## Mean nearest-neighbour distance, minimum direct gap and effective electron mass across crystals with the cubic perovskite structure

The table below lists the mean nearest-neighbour distance, minimum direct gap and effective electron mass of 8 crystals with the cubic perovskite structure, all calculated with r2SCAN in VASP.

\begin{tabular}{lrrr}
\hline
crystal & mean nearest-neighbour distance (Å) & minimum direct gap (eV) & electron mass (mₑ) \\
\hline
ScAlO3 & 1.955 & 2.7 & 0.644 \\
LaAlO3 & 2.048 & 4.1 & 0.544 \\
CaZrO3 & 2.228 & 4.2 & 0.528 \\
CaHfO3 & 2.202 & 4.6 & 0.512 \\
SrZrO3 & 2.247 & 4.2 & 0.511 \\
CaLiBr3 & 3.054 & 4.0 & 0.487 \\
CsSrH3 & 2.635 & 3.2 & 0.465 \\
MgZrO3 & 2.211 & 1.8 & 0.299 \\
\hline
\end{tabular}

The mean nearest-neighbour distance ranges from 1.955 Å for ScAlO3 up to 3.054 Å for CaLiBr3. On the whole, effective electron mass and mean nearest-neighbour distance move in opposite directions here. Where the effective electron mass is larger, the mean nearest-neighbour distance is usually smaller. Compare SrZrO3 with MgZrO3. Although SrZrO3 has the larger effective electron mass, 0.511 mₑ against 0.299 mₑ, its mean nearest-neighbour distance of 2.247 Å is larger than that of MgZrO3, 2.211 Å. A clean example is MgZrO3 2.211 Å, CaZrO3 2.228 Å, SrZrO3 2.247 Å: one element runs down its group and the mean nearest-neighbour distance increases steadily.